## Computed formation energy, volume per atom and density of crystals of space group Im-3m

Below are 10 crystals of space group Im-3m with their formation energy, volume per atom and density. The values were calculated with PBE, using CP2K.

```
crystal      formation energy (eV/atom)  volume per atom (Å³)  density (g/cm³)
Li4Pt                            -0.201                 19.72             3.75
GeAs3                             0.108                 20.41             6.05
Ti3AlNi4                         -0.422                 13.30             6.33
Ba4Zr3HfO12                      -3.332                 15.19             6.52
Ba3SrSn4O12                      -2.044                 14.83             6.53
AgTe3                            -0.022                 29.61             6.88
Ti3AlRh4                         -0.794                 14.69             8.23
Ag4Pt                             0.416                 23.05             9.03
Tl4Pt                             0.128                 30.84            10.90
Ta4Al3Ru                          0.027                 16.43            11.44
```

The formation energy ranges from -3.332 eV/atom for Ba4Zr3HfO12 to 0.416 eV/atom for Ag4Pt. In most cases, the crystal with the larger volume per atom also has the higher formation energy.

Ba4Zr3HfO12 and Ti3AlNi4 go against this. The volume per atom of Ba4Zr3HfO12 is larger (15.19 Å³ against 13.30 Å³), but its formation energy is lower (-3.332 eV/atom against -0.422 eV/atom). Of the crystals, 3 contain platinum. Their mean formation energy is 0.114 eV/atom, that of the others -0.926 eV/atom.